## Mean nearest-neighbour distance and transverse speed of sound calculated for crystals of space group Cmcm

Using UPET 0.3.1 with PET-OMat-S, we calculated the mean nearest-neighbour distance and transverse speed of sound of 9 crystals of space group Cmcm. The table summarizes the values.

<table>
<tr><th>crystal</th><th>mean nearest-neighbour distance (Å)</th><th>transverse speed of sound (km/s)</th></tr>
<tr><td>K2AgBi</td><td>3.2435</td><td>1.393</td></tr>
<tr><td>K4As3</td><td>3.0258</td><td>1.976</td></tr>
<tr><td>Li2Mg</td><td>2.9237</td><td>2.797</td></tr>
<tr><td>FePd6Pt</td><td>2.7342</td><td>2.105</td></tr>
<tr><td>Ni2AuSn</td><td>2.6225</td><td>1.649</td></tr>
<tr><td>ThAl4Co</td><td>2.5808</td><td>3.181</td></tr>
<tr><td>Fe2Ni</td><td>2.4783</td><td>2.517</td></tr>
<tr><td>ZrV2C</td><td>2.2803</td><td>4.040</td></tr>
<tr><td>NaMgVO4</td><td>1.8520</td><td>3.664</td></tr>
</table>

Of the crystals in the table, K2AgBi has the largest mean nearest-neighbour distance, at 3.2435 Å, and NaMgVO4 has the smallest, at 1.8520 Å. The transverse speed of sound and the mean nearest-neighbour distance mostly move in opposite directions. A crystal with a higher transverse speed of sound usually has a smaller mean nearest-neighbour distance. Compare Li2Mg and Ni2AuSn: the transverse speed of sound is higher for Li2Mg (2.797 km/s as opposed to 1.649 km/s), yet the mean nearest-neighbour distance of Li2Mg is larger, at 2.9237 Å against 2.6225 Å.